Listed are 9 films that contain oxygen with their band gap, ionisation energy and electron affinity, as calculated with BLYP in VASP 6.6.1. Before the calculations, each structure was relaxed with r2SCAN.

| crystal | crystal structure | film | band gap (eV) | ionisation energy (eV) | electron affinity (eV) |
|---|---|---|---|---|---|
| KClO3(010) | P2_1/m | 8.4 Å | 5.29 | 6.6 | 1.27 |
| Sc2HfGeO7(010) | Cm | 13.2 Å | 3.85 | 6.5 | 2.65 |
| MgZnO2(11-20) | R3m | 8.1 Å | 1.94 | 5.3 | 3.32 |
| YNbO4(001) | P2/c | 10.5 Å | 3.53 | 7.0 | 3.50 |
| Nb2O5(010) | Pmmn | 19.3 Å | 1.26 | 5.6 | 4.38 |
| MgTaNbO6(100) | P-42_1m | 9.5 Å | 2.83 | 7.8 | 4.96 |
| CdO(11-20) | wurtzite | 7.3 Å | 0.73 | 5.7 | 4.99 |
| AgReO4(001) | I4_1/a | 8.5 Å | 1.95 | 7.0 | 5.05 |
| TaRhO4(110) | I4_1md | 7.1 Å | 0.40 | 6.4 | 6.01 |

The electron affinity is largest for TaRhO4(110), at 6.01 eV, and smallest for KClO3(010), at 1.27 eV. Where the band gap is larger, the electron affinity is mostly smaller. Against this tendency, MgTaNbO6(100) has a larger band gap than MgZnO2(11-20) (2.83 eV against 1.94 eV) and still a larger electron affinity (4.96 eV against 3.32 eV).